# Computed mean nearest-neighbour distance and layer spacing across sheets that contain oxygen

Here are mean nearest-neighbour distance and layer spacing for 18 sheets that contain oxygen. Every value was calculated with SevenNet-l3i5+D3(BJ), using SevenNet 0.13.0.

```
crystal                    form  mean nearest-neighbour distance (Å)  layer spacing (Å)
AsPO4                  2 layers                               1.5947             4.0762
PtO2                   5 layers                               2.0515             4.1300
V2WMoO10               2 layers                               1.7519             4.2857
HfO2                   3 layers                               2.1023             4.5865
ZnI2O6                 2 layers                               1.8647             4.6226
ZnSn3O4                2 layers                               2.1178             4.7675
ZnSn5O6                2 layers                               2.1526             4.7840
MgSn5O6                2 layers                               2.1509             4.8277
SnO2      turned 180°, O over O                               2.1181             5.0927
AgSO3F                 2 layers                               1.6150             5.6055
VOF                    2 layers                               2.0072             5.7452
Sb2Te2O                2 layers                               2.5183             5.7510
SnPb3O4                2 layers                               2.2219             5.8696
Tl2O                   4 layers                               2.5585             6.3099
ScGaO3                 4 layers                               1.9159             6.7459
YIO                    2 layers                               2.6203             9.1323
LaIO                   2 layers                               2.7487             9.2294
LuBiS2O                2 layers                               2.4450            13.9639
```

For AsPO4 the mean nearest-neighbour distance is 1.5947 Å, the smallest in the set, whereas LaIO reaches 2.7487 Å, the largest. In general, a larger layer spacing comes with a larger mean nearest-neighbour distance in this table.

An exception shows up with ScGaO3, whose layer spacing of 6.7459 Å is larger than that of ZnSn5O6 (4.7840 Å). Its mean nearest-neighbour distance, 1.9159 Å, is nonetheless smaller than the 2.1526 Å of ZnSn5O6. VOF and Sb2Te2O have nearly the same layer spacing (5.7452 Å and 5.7510 Å), yet their mean nearest-neighbour distance differs clearly, 2.0072 Å against 2.5183 Å.